### Computed values for crystals that contain copper: Young's modulus and bulk modulus

Calculated Young's modulus and bulk modulus are given for 8 crystals that contain copper. The calculations were done with PET-OMAD-S in UPET.

```json
[
  {"crystal": "TaCu", "structure": "P4/mmm", "Young's modulus (GPa)": 171, "bulk modulus (GPa)": 176.66},
  {"crystal": "AlCuPt", "structure": "Imm2", "Young's modulus (GPa)": 164, "bulk modulus (GPa)": 173.28},
  {"crystal": "ZrTiCu2", "structure": "Amm2", "Young's modulus (GPa)": 71, "bulk modulus (GPa)": 122.88},
  {"crystal": "AlGaCu2Te4", "structure": "I-4", "Young's modulus (GPa)": 58, "bulk modulus (GPa)": 54.41},
  {"crystal": "TlCu2S2", "structure": "I4/mmm", "Young's modulus (GPa)": 51, "bulk modulus (GPa)": 48.17},
  {"crystal": "Li2Cu2TeSe", "structure": "P4mm", "Young's modulus (GPa)": 49, "bulk modulus (GPa)": 45.48},
  {"crystal": "Cs2CuAsBr6", "structure": "P4/mmm", "Young's modulus (GPa)": 40, "bulk modulus (GPa)": 29.25},
  {"crystal": "InCuSn", "structure": "P4mm", "Young's modulus (GPa)": 14, "bulk modulus (GPa)": 56.82}
]
```

Of all entries, the Young's modulus of TaCu is highest (171 GPa). That of InCuSn is lowest (14 GPa). When the crystals are compared, a higher bulk modulus is usually matched by a higher Young's modulus. Against this tendency, the Young's modulus of InCuSn (14 GPa) is lower than that of TlCu2S2 (51 GPa), although InCuSn has a higher bulk modulus (56.82 GPa against 48.17 GPa).